This report covers 18 crystals that contain arsenic. Their effective hole mass and formation energy were obtained from LAK calculations carried out with VASP.

| crystal | structure | hole mass (mₑ) | formation energy (eV/atom) |
|---|---|---|---|
| Ga5As4P | I-4m2 | 0.15 | -0.4984 |
| Al3SbAsP | P3m1 | 0.27 | -0.4523 |
| Al5AsP4 | I-4m2 | 0.41 | -0.7213 |
| SrCa2AsBr3 | P4/mmm | 0.41 | -2.1006 |
| AlBAsN | R3m | 0.30 | -0.6336 |
| B3AsO6 | C2 | 3.20 | -2.2541 |
| In3As2P | I-4m2 | 0.10 | -0.4555 |
| Al5As4P | I-4m2 | 0.30 | -0.6152 |
| AlInAs2 | P-4m2 | 0.19 | -0.5012 |
| Al3GaSbAs3 | Ima2 | 0.23 | -0.4455 |
| Ga3In2As5 | Imm2 | 0.09 | -0.4555 |
| In5As4P | I-4m2 | 0.08 | -0.4539 |
| Al4AsP3 | P-43m | 0.36 | -0.7111 |
| Sr3AsBr3 | Pm-3m | 0.45 | -2.1722 |
| Sr2CaAsBr3 | P4/mmm | 0.43 | -2.1282 |
| In5AsP4 | R3m | 0.20 | -0.4647 |
| Ga4SbAs2P | P-42m | 0.12 | -0.4130 |
| AlGaInAs3 | P3m1 | 0.16 | -0.4778 |

Crystals with a higher formation energy tend to have a smaller effective hole mass, though this is not a strict rule. Compare Al3SbAsP with Ga5As4P. Although Al3SbAsP has a higher formation energy (-0.4523 eV/atom versus -0.4984 eV/atom), its effective hole mass is larger (0.27 mₑ versus 0.15 mₑ).